We calculate the density and mean nearest-neighbour distance of 18 crystals of four elements. We use PBEsol and run the calculations in SIESTA 5.4.2. The table below shows the results.

```
crystal	density (g/cm³)	mean nearest-neighbour distance (Å)
AlGaCu2O4 (R-3m)	5.70	1.879
RbKSn2O3 (R-3m)	4.38	2.341
GaCd2AgO4 (Aem2)	6.48	2.002
Au6SbAsO8 (P23)	10.91	2.063
CaZn2BiSb (Pmmm)	5.84	2.709
Ca6SiGeO2 (Fm-3m)	3.03	2.531
HfTi2TaSi8 (Pm)	6.43	2.516
AlSbSe2O2 (Cmmm)	5.40	2.138
InCuSeS (P3m1)	5.16	2.395
AlGaAg2S4 (I-42m)	4.33	2.348
CsRbLi4Cl6 (C2/m)	2.72	2.581
YScIn2N4 (I-4m2)	6.75	2.271
MgCdHg2S4 (Pmm2)	5.59	2.500
SrZrAl2O6 (P4/mmm)	5.43	1.984
MnInCdCu (P4mm)	8.79	2.750
Ga2In2GeTe5 (R3m)	6.59	2.979
Zr2HfNbO8 (P-4m2)	7.40	2.068
ZnCd3SeS3 (R3m)	5.05	2.411
```

The density neither rises nor falls in any clear way with the mean nearest-neighbour distance here.